### Table of formation energy and volume per atom for crystals of four elements

The table below contains 7 crystals of four elements, together with their formation energy and volume per atom as calculated in CP2K with LDA. Unlike the other columns, the mean atomic mass is not calculated but taken from the formula.

| crystal | structure | mean atomic mass (u) | formation energy (eV/atom) | volume per atom (Å³) |
|---|---|---|---|---|
| CdAgPO4 | Cmcm | 45.04 | -1.683 | 11.997 |
| Ti4AlSnC2 | P-6m2 | 45.15 | -0.803 | 13.687 |
| Cu6I3Br2F | P31m | 78.40 | -0.426 | 22.169 |
| ZrTiPTe2 | R3m | 85.05 | -1.105 | 22.207 |
| InAgTeSe | P1 | 107.32 | -0.249 | 23.508 |
| Ge4Sn2TeSe5 | P1 | 87.53 | -0.233 | 23.789 |
| Zn2SiGeSb4 | Pc | 89.81 | 0.047 | 26.839 |

The highest formation energy in the table belongs to Zn2SiGeSb4, at 0.047 eV/atom, and the lowest to CdAgPO4, at -1.683 eV/atom. On the whole, a larger volume per atom goes together with a higher formation energy in this table. An exception is found in ZrTiPTe2 and Ti4AlSnC2: although the volume per atom of ZrTiPTe2 is larger (22.207 Å³ against 13.687 Å³), its formation energy is lower than that of Ti4AlSnC2 (-1.105 eV/atom against -0.803 eV/atom).